**Maximum gap near the Fermi level and change in volume per atom for a set of strontium-doped crystals**

This table gives calculated values of the maximum gap near the Fermi level and change in volume per atom for 12 strontium-doped crystals. The calculations used PBEsol as implemented in VASP.

```
crystal    crystal structure                      defect  max. gap near the Fermi level (eV)  change in volume (%)
LaAlTe3                I-4m2  Sr-doped, cell of 25 atoms                               0.223                   0.8
La2TaNbO8                 C2  Sr-doped, cell of 24 atoms                               3.734                   0.7
LaCuO2                  R-3m  Sr-doped, cell of 32 atoms                               2.493                   0.4
KLiTa2O6                  R3  Sr-doped, cell of 40 atoms                               2.540                   0.2
LaYAl2O6                Imm2  Sr-doped, cell of 40 atoms                               4.255                   0.0
Ba2ZrTiO6              Fm-3m  Sr-doped, cell of 40 atoms                               2.369                  -0.6
K3Au3Sb2                R-3m  Sr-doped, cell of 32 atoms                               0.806                  -0.9
KNbO3                    R3m  Sr-doped, cell of 35 atoms                               1.670                  -1.1
BaTiO3                  Amm2  Sr-doped, cell of 30 atoms                               2.051                  -1.4
BaH2                fluorite  Sr-doped, cell of 48 atoms                               0.808                  -1.4
CsKH2                   R-3m  Sr-doped, cell of 28 atoms                               2.224                  -2.0
Ba2H3NO6               P-62m  Sr-doped, cell of 24 atoms                               2.480                  -3.6
```

The change in volume per atom ranges from -3.6 % for Sr-doped Ba2H3NO6 to 0.8 % for Sr-doped LaAlTe3. Knowing the change in volume per atom of a crystal in this table says little about its maximum gap near the Fermi level. The 3 crystals that contain hydrogen have a mean change in volume per atom of -2.3 %, compared with -0.2 % for the others.